**Calculated density and volume per atom for crystals that contain iridium**

The table lists the density and volume per atom of 9 crystals that contain iridium, calculated with rVV10 in VASP 6.6.1. The mean atomic mass was not a result of the calculations. It followed directly from the formula.

```
crystal,density (g/cm³),volume per atom (Å³),mean atomic mass (u)
IrWO5 (I4mm),6.12,17.67,65
LuIr (CsCl type),15.70,19.42,184
YIr (CsCl type),11.29,20.68,141
IrO2 (Pa-3),12.10,10.25,75
IrOsS4 (P2/m),7.69,18.38,85
Ni2IrSi6 (P-3m1),6.08,14.50,53
HfIr (CsCl type),16.95,18.16,185
ZrIr (CsCl type),12.66,18.59,142
V3Ir (Pm-3n),10.28,13.94,86
```

The highest density was found for HfIr, at 16.95 g/cm³. The lowest density belonged to Ni2IrSi6, at 6.08 g/cm³. As a tendency, the density was higher for crystals with a higher mean atomic mass. One exception was V3Ir: its mean atomic mass was higher than that of IrO2 (86 u against 75 u), yet its density was lower (10.28 g/cm³ against 12.10 g/cm³). The lower density of V3Ir compared with IrO2, despite its heavier atoms, came from its larger volume per atom: 13.94 Å³ against 10.25 Å³.